### Results for crystals that contain fluorine: band gap and volume per atom

The band gap and volume per atom shown here for 13 crystals that contain fluorine come from PBEsol calculations run in SIESTA. The mean atomic mass is not a calculated result but follows from the formula.

| crystal | band gap (eV) | volume per atom (Å³) | mean atomic mass (u) |
|---|---|---|---|
| BaTiF6 (R-3m) | 4.47 | 14.222 | 37 |
| GeF2 (P4_12_12) | 3.86 | 15.311 | 37 |
| ScH2F (P4/mmm) | 2.02 | 14.953 | 16 |
| Na2InAgF6 (Fm-3m) | 0.90 | 17.044 | 38 |
| BaCdSbF (P4/nmm) | 0.33 | 24.958 | 98 |
| In2H2ClF3 (Fmmm) | 0.00 | 18.324 | 41 |
| ZnCdPF (P-6m2) | 0.00 | 18.403 | 57 |
| Rb2PbClF6 (Fm-3m) | 0.00 | 21.300 | 53 |
| HfGaP2F (P-6m2) | 0.00 | 18.796 | 66 |
| Mg2MoAs2F (P-6m2) | 0.00 | 18.707 | 52 |
| NaCoF3 (Cmcm) | 0.00 | 11.041 | 28 |
| KCoF3 (P4/mmm) | 0.00 | 13.090 | 31 |
| FeF2 (P4_2/mnm) | 0.00 | 11.886 | 31 |

With 24.958 Å³, BaCdSbF has the largest volume per atom listed, while NaCoF3 has the smallest at 11.041 Å³. Where the volume per atom is larger, the mean atomic mass tends to be higher too. Not every pair follows this. For ScH2F, the volume per atom is larger than for FeF2 (14.953 Å³ against 11.886 Å³), but the mean atomic mass is lower (16 u against 31 u).